The volume per atom, formation energy and density reported here for 13 crystals of space group P3m1 are calculated values. I obtained them with PBEsol, as implemented in the unnamed plane-wave code, and list them in the table. I obtained the mean atomic mass from the chemical formula alone, not from the calculations.

```
crystal        volume per atom (Å³)  mean atomic mass (u)  formation energy (eV/atom)  density (g/cm³)
Ba4AlGa3Si4H4                 19.99                  56.4                       −0.49             4.68
Sc2GaB3Sb6                    22.29                  76.9                        0.21             5.73
AlGa2In3AsN5                  14.98                  54.7                       −0.18             6.06
Si2Ge3C                       17.92                  47.7                        0.40             4.42
Sr3ZrRuSnO9                   13.11                  47.9                       −2.48             6.06
Ge15Sn                        23.53                  75.5                        0.03             5.33
CaZn5Cd2O8                    13.41                  45.0                       −1.47             5.57
Al2AsP                        21.62                  40.0                       −0.50             3.07
Cd4Hg2Te3Se3                  31.25                 122.5                       −0.36             6.51
SiGe2Sn                       24.90                  73.0                        0.09             4.87
CuAuPdSn2                     18.67                 120.9                       −0.23            10.75
InAu2Pd                       17.49                 153.8                       −0.11            14.60
Ti3Al2MoN2                    12.84                  40.2                       −1.06             5.20
```

Crystals with a higher density tend to have a higher mean atomic mass as well, although the trend is not strict. The trend breaks down for CaZn5Cd2O8 relative to Ba4AlGa3Si4H4. Its density is higher, at 5.57 g/cm³ against 4.68 g/cm³, but its mean atomic mass is lower, at 45.0 u against 56.4 u.

Although its atoms are heavier, Ba4AlGa3Si4H4 is the less dense of the two. The reason is that they take up more room, with a volume per atom of 19.99 Å³ against 13.41 Å³ for CaZn5Cd2O8. Of the crystals in the table, InAu2Pd has the highest density, 14.60 g/cm³, and Al2AsP has the lowest, 3.07 g/cm³.

The present results do not establish that every crystal considered here can be synthesized. Some of them are known only from calculations.